**Crystals of space group Cm: calculated Debye temperature, shear modulus and maximum zone-centre phonon frequency without LO shift**

Using SevenNet-l3i5+D3(BJ) as implemented in SevenNet, we computed the Debye temperature, shear modulus and maximum zone-centre phonon frequency without LO shift of 8 crystals of space group Cm. The table below summarizes these values. The column for mean atomic mass is derived from each formula and does not depend on the calculations.

```
crystal     elastic Debye temperature (K)  shear modulus (GPa)  max. phonon at Γ, no LO shift (cm⁻¹)  mean atomic mass (u)
MgCd2HgSe4                          163.4                 12.3                                271.53                 95.70
AlIn4As4P                           248.8                 25.4                                375.45                 81.69
AlInSe3                             225.1                 19.8                                365.60                 75.74
HfTi2Pb3O9                          326.8                 46.9                                793.52                 69.32
Mg4TeSe3                            236.4                 15.9                                304.36                 57.72
Y2HfTiO7                            346.8                 33.4                                857.18                 46.92
ScInO3                              388.1                 39.4                                637.46                 41.55
Al2GaB3N6                           753.8                 83.1                               1293.74                 20.01
```

- Crystals with a higher shear modulus tend to have a higher maximum zone-centre phonon frequency without LO shift as well.
- The trend does not hold for HfTi2Pb3O9 and Y2HfTiO7. Although the shear modulus of HfTi2Pb3O9, 46.9 GPa, is higher than that of Y2HfTiO7, 33.4 GPa, its maximum zone-centre phonon frequency without LO shift is lower, at 793.52 cm⁻¹ against 857.18 cm⁻¹.
- The values of the shear modulus span from 12.3 GPa, found for MgCd2HgSe4, to 83.1 GPa, found for Al2GaB3N6.
- Of the entries, 3 crystals contain selenium, and their mean shear modulus is 16.0 GPa, whereas the remaining crystals average 45.6 GPa.